**Table of degree of spin polarisation near the Fermi level, density of states near the Fermi level and formation energy for crystals of space group F-43m**

Using VASP 6.6.1 with PBEsol, the degree of spin polarisation near the Fermi level, density of states near the Fermi level and formation energy were calculated for 10 crystals of space group F-43m. The table shows the results. Mean atomic masses come straight from the formula, not from the calculations.

```json
[
  {"crystal": "SrMgZrVO6", "degree of spin polarisation (%)": 81.27, "mean atomic mass (u)": 35, "DOS within 0.2 eV of the Fermi level (states/eV per atom)": 0.28, "formation energy (eV/atom)": -2.758},
  {"crystal": "BaMnWSiO6", "degree of spin polarisation (%)": 8.22, "mean atomic mass (u)": 50, "DOS within 0.2 eV of the Fermi level (states/eV per atom)": 0.43, "formation energy (eV/atom)": -1.809},
  {"crystal": "NbNi4Sn", "degree of spin polarisation (%)": 19.22, "mean atomic mass (u)": 74, "DOS within 0.2 eV of the Fermi level (states/eV per atom)": 0.86, "formation energy (eV/atom)": -0.222},
  {"crystal": "MnNiPdGe", "degree of spin polarisation (%)": 20.07, "mean atomic mass (u)": 73, "DOS within 0.2 eV of the Fermi level (states/eV per atom)": 0.58, "formation energy (eV/atom)": -0.221},
  {"crystal": "Fe2CoGe", "degree of spin polarisation (%)": 28.84, "mean atomic mass (u)": 61, "DOS within 0.2 eV of the Fermi level (states/eV per atom)": 0.48, "formation energy (eV/atom)": -0.206},
  {"crystal": "TiPt4Mo", "degree of spin polarisation (%)": 9.61, "mean atomic mass (u)": 154, "DOS within 0.2 eV of the Fermi level (states/eV per atom)": 1.05, "formation energy (eV/atom)": -0.134},
  {"crystal": "ErPt4Re", "degree of spin polarisation (%)": 46.21, "mean atomic mass (u)": 189, "DOS within 0.2 eV of the Fermi level (states/eV per atom)": 1.61, "formation energy (eV/atom)": -0.128},
  {"crystal": "TbLuMn4", "degree of spin polarisation (%)": 57.05, "mean atomic mass (u)": 92, "DOS within 0.2 eV of the Fermi level (states/eV per atom)": 2.03, "formation energy (eV/atom)": 0.029},
  {"crystal": "CoNi2Mo", "degree of spin polarisation (%)": 7.36, "mean atomic mass (u)": 68, "DOS within 0.2 eV of the Fermi level (states/eV per atom)": 1.15, "formation energy (eV/atom)": 0.070},
  {"crystal": "CaTaFe4", "degree of spin polarisation (%)": 16.90, "mean atomic mass (u)": 74, "DOS within 0.2 eV of the Fermi level (states/eV per atom)": 0.77, "formation energy (eV/atom)": 0.124}
]
```

Of all the crystals listed, CaTaFe4 has the highest formation energy (0.124 eV/atom) and SrMgZrVO6 the lowest (-2.758 eV/atom). In most cases, a crystal with a higher density of states near the Fermi level also has a higher formation energy.

ErPt4Re goes against this tendency. Its density of states near the Fermi level is higher than that of CaTaFe4 (1.61 states/eV per atom against 0.77 states/eV per atom), yet its formation energy, -0.128 eV/atom, is lower than the 0.124 eV/atom of CaTaFe4. Another case to look at is NbNi4Sn compared with Fe2CoGe. Although NbNi4Sn has the higher density of states near the Fermi level of the two, at 0.86 states/eV per atom against 0.48 states/eV per atom, its formation energy is lower: -0.222 eV/atom for NbNi4Sn, -0.206 eV/atom for Fe2CoGe.